# Point defects in crystals that contain potassium and their calculated maximum gap near the Fermi level and maximum atomic spin moment

The maximum gap near the Fermi level and maximum atomic spin moment given below for 7 point defects in crystals that contain potassium come from calculations with LDA in SIESTA. The crystal structures had been relaxed beforehand with r2SCAN.

```
crystal  crystal structure                                      defect  max. gap near the Fermi level (eV)  max. spin moment of an atom (μB)
KH               rock salt                 H vacancy, cell of 31 atoms                                2.20                             0.123
K5SnAs3             P2_1/c  As vacancy (6-fold site), cell of 35 atoms                                0.29                             0.150
K2Te          antifluorite                  Sb-doped, cell of 24 atoms                                1.19                             0.717
K3I2Cl               P-3m1                  Te-doped, cell of 24 atoms                                2.70                             0.797
RbKIBr              P4/mmm                  Se-doped, cell of 32 atoms                                3.15                             0.803
KNiF3     cubic perovskite                  Tl-doped, cell of 30 atoms                                0.84                             1.427
KFeCl4              P2_1/c            O interstitial, cell of 25 atoms                                0.71                             3.769
```

At one end of the range sits Se-doped RbKIBr, whose maximum gap near the Fermi level is 3.15 eV, and at the other end sits the As vacancy in K5SnAs3, with 0.29 eV. Sorting the crystals by maximum atomic spin moment gives no clear ordering of the maximum gap near the Fermi level.